Notes on crystals of two elements: bulk modulus and elastic constant C13

The table below covers 16 crystals of two elements. Its columns give the bulk modulus and elastic constant C13. None of these values was measured. They come from PBEsol calculations in Quantum ESPRESSO.

\begin{tabular}{lrrr}
\hline
crystal & structure & bulk modulus (GPa) & C13 (GPa) \\
\hline
Si9Sn & I-4m2 & 86.0 & 58 \\
Al3W2 & I4/mmm & 165.0 & 121 \\
PdPt & P4/mmm & 251.7 & 218 \\
Ga4C3 & R-3m & 148.9 & 57 \\
LiMg & WC type & 25.5 & 7 \\
BeSe & wurtzite & 80.4 & 33 \\
ZrN & NiAs type & 264.6 & 134 \\
HfPd2 & I4/mmm & 182.0 & 137 \\
Sr2Hg & I4/mmm & 22.1 & 13 \\
ZrAs & P6\_3/mmc & 130.2 & 101 \\
PtS & P4\_2/mmc & 149.7 & 140 \\
Al2Co & CdI2 type & 125.2 & 58 \\
CsNa2 & P6\_3/mmc & 4.7 & 3 \\
GeSe & R3m & 49.1 & 30 \\
MoSi2 & P6\_222 & 222.2 & 131 \\
CuIr2 & P4/mmm & 226.8 & 224 \\
\hline
\end{tabular}

The highest elastic constant C13 belongs to CuIr2 (224 GPa). The lowest elastic constant C13 belongs to CsNa2 (3 GPa). In most cases a higher bulk modulus goes with a higher elastic constant C13. MoSi2 and PtS break the pattern. MoSi2 has the higher bulk modulus, at 222.2 GPa against 149.7 GPa. Its elastic constant C13, 131 GPa, is lower than the 140 GPa of PtS. Compare ZrN with CuIr2 as well. For ZrN, the bulk modulus is higher: 264.6 GPa against 226.8 GPa. The elastic constant C13 of ZrN is lower all the same, with 134 GPa against 224 GPa.